## Formation energy, density of states near the Fermi level and mean nearest-neighbour distance of crystals that contain iridium

The table below covers 13 crystals that contain iridium. The formation energy, density of states near the Fermi level and mean nearest-neighbour distance in it were calculated with PBE, using VASP 6.6.1.

\begin{tabular}{lrrrr}
\hline
crystal & structure & formation energy (eV/atom) & DOS within 0.2 eV of the Fermi level (states/eV per atom) & mean nearest-neighbour distance (Å) \\
\hline
CuIr & P-3m1 & 0.096 & 0.90 & 2.625 \\
CoIrSi4 & R-3m & -0.464 & 0.36 & 2.334 \\
AlCu2Ir & Cmmm & -0.162 & 0.56 & 2.552 \\
AlPtIr & P3m1 & -0.559 & 0.37 & 2.547 \\
La2CuIrSb4 & P-4m2 & -0.687 & 0.65 & 2.963 \\
TaNiIr2Si4 & Pm & -0.303 & 0.43 & 2.365 \\
CoIr2Si6 & Immm & -0.482 & 0.35 & 2.359 \\
PtIrSi2 & Pmc2\_1 & -0.734 & 0.15 & 2.422 \\
YIrC2 & Amm2 & -0.349 & 0.24 & 1.878 \\
LaIrPb3 & I4mm & -0.199 & 0.40 & 2.851 \\
CuPtIrRu & P4mm & -0.033 & 0.74 & 2.661 \\
IrRuGe2 & Pmc2\_1 & -0.255 & 0.44 & 2.502 \\
IrMo2 & fluorite & 0.539 & 1.02 & 2.609 \\
\hline
\end{tabular}

Now compare mean nearest-neighbour distance with density of states near the Fermi level: crystals with a larger mean nearest-neighbour distance mostly have a higher density of states near the Fermi level too. Against the trend, La2CuIrSb4 has a larger mean nearest-neighbour distance than IrMo2, 2.963 Å against 2.609 Å, and a density of states near the Fermi level that is lower, 0.65 states/eV per atom against 1.02 states/eV per atom.

Likewise for PtIrSi2 and CoIrSi4: PtIrSi2 comes with the larger mean nearest-neighbour distance (2.422 Å versus 2.334 Å), and still the density of states near the Fermi level of PtIrSi2 is lower than that of CoIrSi4, 0.15 states/eV per atom as opposed to 0.36 states/eV per atom. Among these crystals, La2CuIrSb4 has the largest mean nearest-neighbour distance, 2.963 Å, while YIrC2 has the smallest, 1.878 Å.